Table of elastic constant C11, transverse speed of sound and density of states near the Fermi level for crystals of space group P4/mmm that contain carbon

The elastic constant C11, transverse speed of sound and density of states near the Fermi level given here for 11 crystals of space group P4/mmm that contain carbon are calculated values, obtained with r2SCAN in VASP.

| crystal | C11 (GPa) | transverse speed of sound (km/s) | DOS within 0.2 eV of the Fermi level (states/eV per atom) |
|---|---|---|---|
| HfTiC2 | 502 | 4.576 | 0.12 |
| ZrHfCN | 522 | 4.455 | 0.22 |
| Zr2CN | 490 | 5.195 | 0.24 |
| ZrTaC2 | 541 | 4.526 | 0.27 |
| ZrTaCN | 558 | 4.214 | 0.31 |
| Zr2CO | 398 | 4.468 | 0.36 |
| NbWC2 | 586 | 4.163 | 0.40 |
| ZrMoCN | 581 | 4.669 | 0.45 |
| TaVC2 | 624 | 4.686 | 0.49 |
| HfCrC2 | 462 | 3.516 | 0.53 |
| ZrAlC2 | 359 | 4.627 | 0.59 |

The density of states near the Fermi level ranges from 0.12 states/eV per atom for HfTiC2 to 0.59 states/eV per atom for ZrAlC2. No consistent connection is found here between elastic constant C11 and density of states near the Fermi level.

These results do not indicate whether every crystal listed can be made, and some of the crystals exist only on paper.